## Screening of sheets that contain sulfur by effective hole mass, mean nearest-neighbour distance, ionisation energy and energy above the bulk

This table brings together the effective hole mass, mean nearest-neighbour distance, ionisation energy and energy above the bulk of 6 sheets that contain sulfur. The numbers come from calculations with LDA in GPAW.

\begin{tabular}{lrrrrr}
\hline
crystal & form & hole mass (mₑ) & mean nearest-neighbour distance (Å) & ionisation energy (eV) & energy above the bulk (J/m²) \\
\hline
GaS & 3 layers & 5.09 & 2.32 & 5.952 & 0.14 \\
Ga2SeS & 4 layers & 3.79 & 2.38 & 5.777 & 0.14 \\
SnS2 & 4 layers & 1.67 & 2.55 & 6.699 & 0.17 \\
SnSeS & single layer & 0.42 & 2.60 & 6.277 & 0.20 \\
WS2 & single layer & 0.41 & 2.38 & 5.948 & 0.20 \\
MoSeS & single layer & 0.66 & 2.42 & 5.811 & 0.23 \\
\hline
\end{tabular}

Sorting the table by effective hole mass shows that the energy above the bulk mostly goes the other way, so a larger effective hole mass tends to go with a lower energy above the bulk. Not every crystal fits, though. MoSeS has an effective hole mass of 0.66 mₑ against 0.41 mₑ for WS2, but its energy above the bulk, at 0.23 J/m², is higher than the 0.20 J/m² of WS2.